Each of the 7 point defects in crystals that contain aluminium below appears with its maximum gap near the Fermi level, outward shift of the neighbours and maximum shift of a host atom. The values come from calculations with PBE in VASP.

```json
[
  {"crystal": "Al3Ga2InP6", "crystal structure": "P31m", "defect": "In-on-Al antisite, cell of 36 atoms", "max. gap near the Fermi level (eV)": 1.5, "mean outward shift of neighbours (Å)": 0.14, "max. shift of a host atom (Å)": 0.2},
  {"crystal": "AlGa3In2P6", "crystal structure": "Cm", "defect": "In vacancy (site 2 of 2), cell of 23 atoms", "max. gap near the Fermi level (eV)": 0.9, "mean outward shift of neighbours (Å)": -0.08, "max. shift of a host atom (Å)": 0.2},
  {"crystal": "Al2GaN3", "crystal structure": "P3m1", "defect": "Ga-on-Al antisite (site 3 of 4), cell of 48 atoms", "max. gap near the Fermi level (eV)": 2.8, "mean outward shift of neighbours (Å)": 0.05, "max. shift of a host atom (Å)": 0.1},
  {"crystal": "Al7As3P4", "crystal structure": "R3m", "defect": "P vacancy (site 2 of 4), cell of 41 atoms", "max. gap near the Fermi level (eV)": 0.6, "mean outward shift of neighbours (Å)": -0.21, "max. shift of a host atom (Å)": 0.5},
  {"crystal": "NbAlO4", "crystal structure": "Cmmm", "defect": "O vacancy (next to 1 Al and 2 Nb), +2% biaxial strain in the (001) plane, cell of 23 atoms", "max. gap near the Fermi level (eV)": 1.2, "mean outward shift of neighbours (Å)": 0.33, "max. shift of a host atom (Å)": 0.4},
  {"crystal": "Al2SbP", "crystal structure": "R3m", "defect": "Sb-on-Al antisite (next to 3 P and 1 Sb), cell of 28 atoms", "max. gap near the Fermi level (eV)": 0.5, "mean outward shift of neighbours (Å)": 0.26, "max. shift of a host atom (Å)": 0.3},
  {"crystal": "AlBSbAs", "crystal structure": "R3m", "defect": "B-on-Al antisite, cell of 28 atoms", "max. gap near the Fermi level (eV)": 0.8, "mean outward shift of neighbours (Å)": -0.25, "max. shift of a host atom (Å)": 0.3}
]
```

Of all entries, the Ga-on-Al antisite in Al2GaN3 shows the largest maximum gap near the Fermi level (2.8 eV), while the Sb-on-Al antisite in Al2SbP shows the smallest (0.5 eV). Crystals with a larger maximum gap near the Fermi level tend to have a smaller maximum shift of a host atom. The O vacancy in NbAlO4 and the Sb-on-Al antisite in Al2SbP run against this trend: the O vacancy in NbAlO4 has the larger maximum gap near the Fermi level (1.2 eV against 0.5 eV), yet its maximum shift of a host atom is larger, 0.4 Å against 0.3 Å. Averaged over the 3 crystals that contain gallium, the maximum gap near the Fermi level comes to 1.7 eV, compared with 0.8 eV for the rest.